The surface energy, mean nearest-neighbour distance and work function given here for 12 films with (0001) faces come from PBEsol calculations in VASP 6.6.1.

```
crystal,crystal structure,film,surface energy (J/m²),mean nearest-neighbour distance (Å),work function (eV)
Ir3W(0001),P6_3/mmc,4.4 Å,2.875,2.561,5.32
Co(0001),hcp,6.0 Å,2.574,2.407,5.15
TaSiGe(0001),P3_212,6.6 Å,2.293,2.617,4.30
Pr(0001),hcp,5.6 Å,0.993,3.106,3.46
Al(0001),P6_3/mmc,7.1 Å,0.932,2.824,3.90
Pt2Sn3(0001),P6_3/mmc,13.0 Å,0.878,2.719,3.94
CdAg3(0001),P6_3/mmc,4.7 Å,0.873,2.880,4.56
Mg2Au3(0001),P-3m1,16.8 Å,0.785,2.704,3.46
Mg(0001),hcp,15.4 Å,0.592,3.175,3.71
Li(0001),R-3m,5.0 Å,0.530,2.939,3.45
In(0001),P6_3/mmc,19.0 Å,0.422,3.263,3.93
HgSn3(0001),P6_3/mmc,11.0 Å,0.404,3.238,4.27
```

The surface energy is highest for Ir3W(0001) and lowest for HgSn3(0001), at 2.875 J/m² and 0.404 J/m². Crystals with a larger mean nearest-neighbour distance mostly have a lower surface energy. Pr(0001) is an exception: its mean nearest-neighbour distance is larger than that of Mg2Au3(0001) (3.106 Å against 2.704 Å), yet its surface energy is higher (0.993 J/m² against 0.785 J/m²).